Calculated values of change in volume per atom, substitution energy and distance to the site's neighbours are given for 13 point defects in crystals that contain gallium. All calculations were carried out in SevenNet at the SevenNet-l3i5+D3(BJ) level.

```
crystal	crystal structure	defect	change in volume (%)	substitution energy (eV)	mean distance to neighbours (Å)
GaInAs2	P-4m2	Ti-doped, cell of 32 atoms	-0.06	-0.04	2.50
Ga2TeS2	I4_1md	Zn-doped, cell of 30 atoms	0.19	0.44	2.44
ScGaIn2O6	R3	Sn-doped, cell of 40 atoms	0.23	0.52	2.15
GaSe	P-6m2	Si-doped, cell of 32 atoms	-0.90	0.60	2.40
Ga3InAs4	R3m	Sn-doped, cell of 48 atoms	1.08	0.93	2.63
AlGaSbP	R3m	Ge-doped, cell of 28 atoms	1.25	1.02	2.48
GaIn3S4	P3m1	Hg-doped, cell of 32 atoms	0.55	1.23	2.62
Ga4Se3S	P3m1	Hg-doped, cell of 32 atoms	1.67	1.29	2.55
Ga3InSe2S2	P3m1	P-doped, cell of 32 atoms	-0.05	1.31	2.31
Ga4InN5	I-4	Se-doped, cell of 30 atoms	4.75	1.42	2.36
GaIn3Se3S	P3m1	As-doped, cell of 32 atoms	1.09	1.68	2.63
Sc2Ga2InN5	R3m	Cd-doped, cell of 40 atoms	1.40	1.84	2.31
GaAl3N4	Pm-3m	Se-doped, cell of 32 atoms	8.04	5.99	2.32
```

- When the crystals are ordered by distance to the site's neighbours, the values of the substitution energy show no clear trend.
- The distance to the site's neighbours of P-doped Ga3InSe2S2 is 2.31 Å and that of Se-doped GaAl3N4 is 2.32 Å, so the two are close in this respect. Their substitution energy, however, is 1.31 eV and 5.99 eV respectively.
- Of the crystals listed, 3 contain nitrogen. Their mean distance to the site's neighbours is 2.33 Å, against 2.47 Å for the remaining entries.